Below are 8 crystals that contain tantalum. For each one, the table shows the Poisson's ratio, shear modulus, volume per atom and bulk modulus that come out of our PBE calculations in VASP.

| crystal | Poisson's ratio | shear modulus (GPa) | volume per atom (Å³) | bulk modulus (GPa) |
|---|---|---|---|---|
| LuYTa2O8 (P2) | 0.25 | 45 | 12.467 | 74 |
| TiTaCu2 (Heusler) | 0.41 | 30 | 14.871 | 158 |
| TaN (NiAs type) | 0.24 | 214 | 10.761 | 338 |
| TaCu (CsCl type) | 0.41 | 35 | 15.203 | 187 |
| TaW (Imma) | 0.34 | 90 | 17.087 | 246 |
| TaNb3N4 (Pmm2) | 0.20 | 238 | 10.727 | 319 |
| HfTaNb2C4 (Cmmm) | 0.21 | 206 | 11.534 | 292 |
| Ba2ZrTaO6 (P4/mmm) | 0.27 | 90 | 14.640 | 162 |

The table shows a clear tendency. Crystals whose Poisson's ratio is higher mostly have a volume per atom that is larger too. One exception shows up with TiTaCu2 and TaW: TiTaCu2 has the higher Poisson's ratio (0.41 against 0.34), and still its volume per atom is smaller, 14.871 Å³ against 17.087 Å³.

PBE tends to overestimate volumes a little, and that pushes the densities slightly below measured values. These results leave open whether every crystal in the list can be made, and some of them exist only on paper.